# Calculated volume per atom, net spin moment per atom and density for crystals of space group P-43m

Calculations with PBE in VASP were carried out for 9 crystals of space group P-43m. The table lists the resulting volume per atom, net spin moment per atom and density.

```
crystal        volume per atom (Å³)  net moment per atom (μB)  density (g/cm³)
Fe4C                         11.319                       1.7             6.91
Fe4P                         13.607                       1.5             6.21
VMn3Fe4Co4Si4                11.057                       0.9             7.39
Co4Cu7Si                     13.794                       0.4             7.11
V4Ni4Si3Pb                   14.769                       0.3             6.84
V4Ni4Si3Sn                   14.533                       0.3             6.11
V4GaNi4Si3                   13.889                       0.2             5.90
Rb4MoSe4                     38.405                       0.2             3.62
CdNiAg3Se4                   25.372                       0.1             5.89
```

The density ranged from 3.62 g/cm³ for Rb4MoSe4 to 7.39 g/cm³ for VMn3Fe4Co4Si4. Crystals with a larger volume per atom generally had a lower density. Against the tendency, V4Ni4Si3Pb shows a larger volume per atom than V4GaNi4Si3 (14.769 Å³ vs. 13.889 Å³), while its density is higher (6.84 g/cm³ vs. 5.90 g/cm³). V4Ni4Si3Pb was the denser of the two even though its volume per atom was larger. Its atoms were heavier on average, 61 u against 49 u for V4GaNi4Si3, and since density is mean atomic mass over volume per atom, this accounted for the difference. A mean density of 6.67 g/cm³ was found for the 5 crystals that contain silicon, compared with 5.66 g/cm³ for the remainder.